Calculated values (PBEsol, VASP 6.6.1) of the density of states near the Fermi level and minimum optical phonon frequency are tabulated for 10 crystals of space group P4/mmm. Values of mean atomic mass follow directly from the chemical formula.

| crystal | DOS within 0.2 eV of the Fermi level (states/eV per atom) | mean atomic mass (u) | min. optical phonon at Γ (cm⁻¹) |
|---|---|---|---|
| ZrZn2Ga | 0.311 | 72.93 | 122.1 |
| Ni4PtSi5 | 0.324 | 57.03 | 24.4 |
| NiAgSi4 | 0.365 | 46.48 | 61.0 |
| Mg3Ag2P2S | 0.366 | 47.83 | 43.6 |
| Cd7Pb | 0.372 | 124.26 | 30.2 |
| TiNbCN | 0.375 | 41.70 | 236.4 |
| NbAlRh2 | 0.543 | 81.43 | 135.4 |
| TaMoCN | 0.609 | 75.73 | -65.3 |
| PdIrSi2 | 0.635 | 88.70 | 61.5 |
| BeNiPt2 | 0.876 | 114.47 | 100.0 |

The minimum optical phonon frequency of TiNbCN, 236.4 cm⁻¹, is the highest minimum optical phonon frequency in the table. At the other end stands TaMoCN with -65.3 cm⁻¹. In this set, the minimum optical phonon frequency and the mean atomic mass appear unrelated. NiAgSi4 and PdIrSi2 have nearly the same minimum optical phonon frequency (61.0 cm⁻¹ and 61.5 cm⁻¹) but clearly different mean atomic masses (46.48 u and 88.70 u).

In the phonon table, imaginary frequencies are listed as negative values. A negative frequency indicates that the structure is not stable in the form computed.